On the lattice parameter c, formation energy and maximum atomic spin moment of crystals of space group Pmma that contain aluminium

The table lists the lattice parameter c, formation energy and maximum atomic spin moment of 7 crystals of space group Pmma that contain aluminium, calculated with PBE in VASP.

<table>
<tr><th>crystal</th><th>c (Å)</th><th>formation energy (eV/atom)</th><th>max. spin moment of an atom (μB)</th></tr>
<tr><td>LaZnCrAl3</td><td>7.057</td><td>-0.199</td><td>2.2</td></tr>
<tr><td>LaCrAl4</td><td>7.046</td><td>-0.264</td><td>2.1</td></tr>
<tr><td>LaMnAl4</td><td>7.060</td><td>-0.361</td><td>1.7</td></tr>
<tr><td>Al2CoPt3</td><td>5.357</td><td>-0.743</td><td>1.4</td></tr>
<tr><td>Al2NiPt3</td><td>5.446</td><td>-0.767</td><td>0.0</td></tr>
<tr><td>SrZn2Al2Co</td><td>7.265</td><td>-0.247</td><td>0.0</td></tr>
<tr><td>LaAl4Co</td><td>6.994</td><td>-0.519</td><td>0.0</td></tr>
</table>

A higher formation energy is, for the most part, accompanied by a larger lattice parameter c. LaZnCrAl3 and LaMnAl4 go against this tendency: LaZnCrAl3 has the higher formation energy of the two (-0.199 eV/atom against -0.361 eV/atom), yet its lattice parameter c, 7.057 Å, is smaller than that of LaMnAl4, 7.060 Å. The mean lattice parameter c is 7.039 Å for the 4 crystals that contain lanthanum and 6.023 Å for the others. The lattice parameter c ranges from 5.357 Å for Al2CoPt3 to 7.265 Å for SrZn2Al2Co.